**Outward shift of the neighbours and maximum shift of a host atom of silicon vacancies**

The outward shift of the neighbours and maximum shift of a host atom given below for 8 silicon vacancies come from calculations with PET-OMat-S in UPET.

| crystal | crystal structure | defect | mean outward shift of neighbours (Å) | max. shift of a host atom (Å) |
|---|---|---|---|---|
| Al2SiO5 | P-1 | Si vacancy (site 2 of 2), cell of 31 atoms | 0.207 | 0.28 |
| RbAlSiO4 | P6_3 | Si vacancy, cell of 41 atoms | 0.189 | 0.46 |
| Co2NiSi6 | Immm | Si vacancy (4-fold site), cell of 35 atoms | −0.137 | 0.16 |
| Si | diamond | Si vacancy, cell of 31 atoms | −0.263 | 0.26 |
| CoNi3Si8 | Cmmm | Si vacancy (next to 4 Ni), cell of 23 atoms | 0.015 | 0.06 |
| Ti3Ta2Si3 | Ama2 | Si vacancy (site 3 of 3), cell of 31 atoms | −0.018 | 0.12 |
| Si2GeN4 | Pm | Si vacancy (site 2 of 4), cell of 27 atoms | 0.100 | 0.24 |
| Si13Ge | R3m | Si vacancy (site 1 of 13), cell of 41 atoms | −0.334 | 0.70 |

Sorting the crystals by maximum shift of a host atom gives no clear ordering of the outward shift of the neighbours. The largest outward shift of the neighbours in the table belongs to the Si vacancy in Al2SiO5, at 0.207 Å, while the Si vacancy in Si13Ge has the smallest, at −0.334 Å.